### A look at density and formation energy in crystals that contain nickel

Using VASP and PBEsol, we calculated the density and formation energy for 11 crystals that contain nickel, and the table shows the results. Mean atomic masses need no calculations of this kind, since the formula fixes them.

| crystal | structure | density (g/cm³) | mean atomic mass (u) | formation energy (eV/atom) |
|---|---|---|---|---|
| Nb2Al3Ni | P6_3/mmc | 6.175 | 54.2 | -0.52 |
| GaNi2 | P6/mmm | 8.966 | 62.4 | -0.16 |
| FeNi2Au | Pmma | 12.354 | 92.6 | 0.05 |
| Nb8Ni2SiSn | P422 | 8.479 | 84.0 | -0.20 |
| NiRu3Si4 | Pm | 7.595 | 59.3 | -0.63 |
| Al2NiCu4Ag | Pm | 7.869 | 59.3 | -0.18 |
| FeNi3Pt4 | P4mm | 16.139 | 126.5 | -0.09 |
| CoNi2Pd3Si3 | P3m1 | 7.772 | 64.4 | -0.30 |
| Ti2NiSi6 | I4/mmm | 3.982 | 35.9 | -0.44 |
| Fe2CoNi | I-4m2 | 8.803 | 57.3 | 0.02 |
| MnFeNi5Pt | Imma | 10.903 | 74.9 | -0.13 |

Of all the crystals here, FeNi2Au has the highest formation energy (0.05 eV/atom) and NiRu3Si4 the lowest (-0.63 eV/atom). There is a clear tendency here for a higher density to come with a higher formation energy. NiRu3Si4 and Ti2NiSi6 go against this trend. NiRu3Si4 has the higher density (7.595 g/cm³ against 3.982 g/cm³), yet its formation energy is lower, at -0.63 eV/atom against -0.44 eV/atom. The same thing happens with MnFeNi5Pt and Fe2CoNi. With 10.903 g/cm³, MnFeNi5Pt has the higher density of the two (Fe2CoNi has 8.803 g/cm³), and still its formation energy is lower, at -0.13 eV/atom against 0.02 eV/atom for Fe2CoNi. Among the 4 crystals that contain iron, the mean formation energy is -0.04 eV/atom. The remaining crystals average -0.35 eV/atom.